Calculated mean nearest-neighbour distance, work function and surface energy of films with (0001) faces

Listed here are 7 films with (0001) faces together with their mean nearest-neighbour distance, work function and surface energy, which were computed with PBEsol using GPAW 26.7.0.

\begin{tabular}{lrrrrr}
\hline
crystal & crystal structure & film & mean nearest-neighbour distance (Å) & work function (eV) & surface energy (J/m²) \\
\hline
CuAu2(0001) & P-3m1 & 19.9 Å & 2.6633 & 4.94 & 0.83 \\
Cu(0001) & hcp & 6.2 Å & 2.5120 & 4.85 & 1.65 \\
Ti3N2(0001) & R-3c & 9.5 Å & 1.9969 & 4.66 & 3.19 \\
Ga3Pt2(0001) & P-3m1 & 15.6 Å & 2.5592 & 4.39 & 1.22 \\
Zn(0001) & hcp & 7.0 Å & 2.6353 & 4.35 & 0.54 \\
InMo3Te3(0001) & P6\_3/m & 6.8 Å & 2.7483 & 4.34 & 0.92 \\
GaAs(0001) & R-3m & 20.0 Å & 2.4741 & 4.30 & 1.27 \\
\hline
\end{tabular}

In general, a larger mean nearest-neighbour distance goes along with a lower surface energy in this set. The tendency does not hold for every pair. InMo3Te3(0001) has the larger mean nearest-neighbour distance (2.7483 Å against 2.6353 Å for Zn(0001)), yet its surface energy of 0.92 J/m² is higher than that of Zn(0001), at 0.54 J/m². Among the entries, Ti3N2(0001) has the highest surface energy at 3.19 J/m², while Zn(0001) has the lowest, at 0.54 J/m².